Computed effective electron mass, mean nearest-neighbour distance and effective hole mass of crystals that contain zinc

This table gives the effective electron mass, mean nearest-neighbour distance and effective hole mass of 10 crystals that contain zinc. Every value was computed with vdW-DF3-opt2 using Quantum ESPRESSO 7.5.

```
crystal      structure  electron mass (mₑ)  mean nearest-neighbour distance (Å)  hole mass (mₑ)
ZnMoO4          I4_1/a                0.97                               1.8394             3.4
Mg4ZnSnO6        P-3m1                0.79                               2.1578             1.8
Mg4ZnCdO6        P-3m1                0.37                               2.1395             1.2
Mg4ZnHgO6        P-3m1                0.40                               2.1449             1.2
ZnSn3O4           Amm2                0.39                               2.1082             0.8
MgZnGaAgS4         I-4                0.18                               2.3502             0.6
Zn2BeS3           Imm2                0.22                               2.1801             0.5
Zn2GaAgS4        I-42m                0.15                               2.3344             0.4
Zn2AlAgSe4       I-42m                0.11                               2.4443             0.3
ZnSiSbP     I2_12_12_1                0.11                               2.4015             0.2
```

As a rule, though not always, the entries with a larger effective electron mass show a smaller mean nearest-neighbour distance. Consider Mg4ZnSnO6 and Mg4ZnCdO6. Although the effective electron mass of Mg4ZnSnO6 is larger (0.79 mₑ against 0.37 mₑ), its mean nearest-neighbour distance is larger: 2.1578 Å against 2.1395 Å.